The following table presents calculated values of the distance to the site's neighbours and change in volume per atom for 12 point defects in crystals that contain sulfur. The calculations were performed in GPAW with PBE.

```
crystal    crystal structure                      defect  mean distance to neighbours (Å)  change in volume (%)
Zn4Te2SeS               Amm2                    6.25% Cu                            2.500                 -0.84
Al2S3                   R-3c  Se-doped, cell of 30 atoms                            2.522                  1.04
KFeS2                   C2/c  Sb-doped, cell of 32 atoms                            2.526                  1.10
Zn2SeS                P6_3mc  Ga-doped, cell of 32 atoms                            2.530                  1.49
ZnCd2SeS2               P3m1                      25% As                            2.620                  1.74
TeS3                   Im-3m  Se-doped, cell of 32 atoms                            2.642                 -1.06
ReTeS                  F-43m  In-doped, cell of 24 atoms                            2.651                  6.94
InS                     Pnnm                      25% As                            2.659                 10.91
ZrHfGe2S2               P4mm                      25% Si                            2.698                 -1.23
SnPbSeS                  R3m                      25% Li                            2.876                 -4.92
Y3BePS4                P-43m  Se-doped, cell of 36 atoms                            3.027                  0.66
Pb2SeS                  R-3m   I-doped, cell of 28 atoms                            3.349                  2.09
```

The distance to the site's neighbours ranges from 2.500 Å for Zn4Te2SeS with 6.25% Cu to 3.349 Å for I-doped Pb2SeS. The change in volume per atom does not appear to follow the distance to the site's neighbours in any consistent way across this set of crystals. A similar distance to the site's neighbours, 2.642 Å for Se-doped TeS3 and 2.651 Å for In-doped ReTeS, does not imply a similar change in volume per atom: the values are -1.06 % and 6.94 %. The 3 crystals that contain zinc have a mean distance to the site's neighbours of 2.550 Å, against 2.772 Å for the remaining crystals.